# Crystals of space group Pm-3m that contain nitrogen: density, minimum optical phonon frequency, lattice parameter a and maximum zone-centre phonon frequency without LO shift

I computed density, minimum optical phonon frequency, lattice parameter a and maximum zone-centre phonon frequency without LO shift for 7 crystals of space group Pm-3m that contain nitrogen with PBE, using the unnamed plane-wave code. The results are in the table.

| crystal | density (g/cm³) | min. optical phonon at Γ (cm⁻¹) | a (Å) | max. phonon at Γ, no LO shift (cm⁻¹) |
|---|---|---|---|---|
| ScAl3N4 | 4.0 | 249.54 | 4.216 | 687 |
| V3InN4 | 6.7 | -142.66 | 4.321 | 643 |
| Cr3InN4 | 6.6 | -206.87 | 4.346 | 637 |
| Ti3InN4 | 6.2 | 126.95 | 4.382 | 609 |
| Sc3HfN4 | 6.7 | 192.63 | 4.512 | 525 |
| Hf3InN4 | 12.0 | 117.33 | 4.609 | 447 |
| Zr3InN4 | 7.4 | 133.97 | 4.645 | 438 |

The lattice parameter a ranges from 4.216 Å for ScAl3N4 to 4.645 Å for Zr3InN4. The crystal first in maximum zone-centre phonon frequency without LO shift is last in lattice parameter a, and so on down the list, with no exception. Replacing one element by the next in its group gives no steady trend in the lattice parameter a: Ti3InN4 4.382 Å, Zr3InN4 4.645 Å, Hf3InN4 4.609 Å. Negative values in the table stand for imaginary frequencies. Where one appears, I take the structure to be unstable in this form.